# Crystals that contain zinc: transverse speed of sound, bulk modulus and formation energy

The table lists the transverse speed of sound, bulk modulus and formation energy of 14 crystals that contain zinc. All values were calculated with MACE-MPA-0 in MACE.

| crystal | transverse speed of sound (km/s) | bulk modulus (GPa) | formation energy (eV/atom) |
|---|---|---|---|
| MgZn5Al3GaO12 (Cm) | 3.32 | 159 | -2.20 |
| Zn5BeO6 (P31m) | 3.07 | 135 | -1.76 |
| MgZn2O3 (P3m1) | 3.05 | 125 | -1.97 |
| ZnGeSn2O6 (R3) | 2.73 | 136 | -1.51 |
| Zn5SeS4 (Cm) | 2.67 | 68 | -0.79 |
| MgZn4CuO6 (P3m1) | 2.63 | 127 | -1.59 |
| Mg2ZnCdS4 (Pm) | 2.51 | 56 | -1.07 |
| ZnCd4O5 (I4/m) | 2.46 | 129 | -1.19 |
| Eu3Zn6AsP5 (P31m) | 2.45 | 65 | -0.74 |
| Zn4TeSeS2 (P-42m) | 2.32 | 56 | -0.66 |
| ZnCS3 (R-3c) | 2.31 | 60 | 0.02 |
| Zn12Te10SeS (P1) | 2.00 | 47 | -0.53 |
| Zn2Cd2Se3S (Pm) | 1.94 | 49 | -0.67 |
| LiLa2ZnTl2 (P-6m2) | 1.70 | 37 | -0.35 |

Of all crystals in the table, ZnCS3 has the highest formation energy, at 0.02 eV/atom. The lowest formation energy belongs to MgZn5Al3GaO12, at -2.20 eV/atom. A higher formation energy usually means a lower transverse speed of sound in this table. The link is a tendency, not an exact one. One exception is Zn5SeS4 against ZnCd4O5. Zn5SeS4 has the higher formation energy (-0.79 eV/atom against -1.19 eV/atom). Yet its transverse speed of sound is higher: 2.67 km/s against 2.46 km/s. We see the same break with ZnCS3 and Zn2Cd2Se3S. For ZnCS3, the formation energy is 0.02 eV/atom. For Zn2Cd2Se3S, it is -0.67 eV/atom. So ZnCS3 has the higher formation energy of the two. Still, its transverse speed of sound is higher: 2.31 km/s for ZnCS3 and 1.94 km/s for Zn2Cd2Se3S. Among the crystals that contain oxygen, 6 in all, the mean formation energy is -1.70 eV/atom. Among the remaining ones it is -0.60 eV/atom.